# Results for films that contain aluminium: band gap and electron affinity

This table holds band gap and electron affinity for 13 films that contain aluminium. The values come from HSE03 calculations run in VASP. The crystal structures had been relaxed with PBE before these calculations.

```
crystal           crystal structure                   film  band gap (eV)  electron affinity (eV)
AlN(110)                zinc blende                  9.3 Å            3.5                   2.851
AlAgSeS(010)                     Cc                  4.2 Å            3.5                   3.271
AlBN2(11-20)                    R3m                  7.2 Å            2.8                   2.744
Al2AsP(11-20)                   R3m                  4.0 Å            2.6                   3.571
AlGa2SbP2(11-20)               P3m1                  4.1 Å            2.3                   3.482
AlAs(10-10)                wurtzite                 14.0 Å            2.0                   3.654
AlInP2(11-20)                     –  8 Å, P at the surface            2.0                   3.857
Al2In3As4P(010)                  Cm                  8.4 Å            1.8                   3.727
Al5As4P(11-20)                  R3m                  8.0 Å            1.7                   4.093
Al2In2P3N(11-20)                  –  8 Å, N at the surface            1.4                   4.084
Al5As2P3(11-20)                 R3m                  5.9 Å            0.8                   4.998
AlInSbAs(11-20)                 R3m                  6.6 Å            0.7                   4.526
GaAlN2(10-10)                  R-3m                  5.1 Å            0.3                   3.903
```

The band gap and the electron affinity tend to move in opposite directions: a larger band gap usually comes with a smaller electron affinity. Al5As4P(11-20) and GaAlN2(10-10) go against this. The band gap is 1.7 eV for Al5As4P(11-20) and 0.3 eV for GaAlN2(10-10), while the electron affinity is 4.093 eV for Al5As4P(11-20) and 3.903 eV for GaAlN2(10-10), so Al5As4P(11-20) has the larger electron affinity despite its larger band gap. Of all entries, Al5As2P3(11-20) has the largest electron affinity (4.998 eV) and AlBN2(11-20) the smallest electron affinity (2.744 eV).